Results for crystals of two elements: density of states near the Fermi level and mean nearest-neighbour distance

For 13 crystals of two elements, the density of states near the Fermi level and mean nearest-neighbour distance were calculated with r2SCAN+D3(BJ), using GPAW. The values are collected below. Unlike the other columns, the mean atomic mass comes from the formula, not from the calculations.

```
crystal            mean atomic mass (u)  DOS within 0.2 eV of the Fermi level (states/eV per atom)  mean nearest-neighbour distance (Å)
HgCl (rock salt)                  118.0                                                      0.556                                 2.95
BeTe (NiAs type)                   68.3                                                      0.145                                 2.67
NbTe2 (C2/m)                      116.0                                                      0.383                                 2.74
GeC (NiAs type)                    42.3                                                      0.220                                 2.18
TiSe2 (CdI2 type)                  68.6                                                      0.226                                 2.55
CdSe (rock salt)                   95.7                                                      0.181                                 2.82
Ca2P (R-3m)                        37.0                                                      0.510                                 2.82
LiMg (CsCl type)                   15.6                                                      0.381                                 2.94
Li3Ga2 (R-3m)                      32.1                                                      0.174                                 2.64
ZnHg (WC type)                    133.0                                                      0.297                                 2.81
SrTl (CsCl type)                  146.0                                                      0.511                                 3.49
GeP (R3m)                          51.8                                                      0.021                                 2.34
HgTe (rock salt)                  164.1                                                      0.540                                 3.03
```

The highest density of states near the Fermi level in the set belongs to HgCl at 0.556 states/eV per atom, the lowest to GeP at 0.021 states/eV per atom. As a tendency, the crystals with the higher densities of states near the Fermi level are also those with the larger mean nearest-neighbour distances, with some exceptions. GeC and BeTe go the other way. Although the density of states near the Fermi level of GeC is higher (0.220 states/eV per atom versus 0.145 states/eV per atom), its mean nearest-neighbour distance of 2.18 Å is smaller than the 2.67 Å found for BeTe.